Maximum atomic spin moment, substitution energy and maximum gap near the Fermi level of silicon-doped crystals

The calculations used PBEsol in VASP 6.6.1 and cover 7 silicon-doped crystals. For each, the table gives the maximum atomic spin moment, substitution energy and maximum gap near the Fermi level.

| crystal | crystal structure | defect | max. spin moment of an atom (μB) | substitution energy (eV) | max. gap near the Fermi level (eV) |
|---|---|---|---|---|---|
| MoPO5 | P4/n | Si-doped, cell of 28 atoms | 0.6 | −1.45 | 2.177 |
| BiVO4 | I4_1/amd | Si-doped, cell of 36 atoms | 0.8 | −0.32 | 2.071 |
| Li2PNO2 | Cmc2_1 | Si-doped, cell of 36 atoms | 0.2 | 1.30 | 5.461 |
| GaAl3N4 | P-43m | Si-doped, cell of 32 atoms | 0.2 | 1.99 | 1.225 |
| Ca2NCl | R-3m | Si-doped, cell of 28 atoms | 0.2 | 4.19 | 1.032 |
| InAlN2 | Cm | Si-doped, +1% biaxial strain in the (10-10) plane, cell of 32 atoms | 0.2 | 4.38 | 0.402 |
| Sc3Al2N5 | C2/m | Si-doped, cell of 30 atoms | 0.2 | 7.36 | 0.367 |

The largest maximum gap near the Fermi level in the table belongs to Si-doped Li2PNO2, at 5.461 eV, and the smallest maximum gap near the Fermi level to Si-doped Sc3Al2N5, at 0.367 eV. The maximum gap near the Fermi level mostly decreases as the substitution energy increases, so a higher substitution energy usually means a smaller maximum gap near the Fermi level. A departure from this pattern appears for Si-doped Li2PNO2 and Si-doped MoPO5. The substitution energy is higher for Si-doped Li2PNO2 (1.30 eV) than for Si-doped MoPO5 (−1.45 eV), yet the maximum gap near the Fermi level is larger for Si-doped Li2PNO2 (5.461 eV) than for Si-doped MoPO5 (2.177 eV). Averaged over the 3 crystals that contain oxygen, the maximum gap near the Fermi level is 3.236 eV, against 0.757 eV for the rest. All defects are neutral. Their energies refer to atoms exchanged with the pure elements.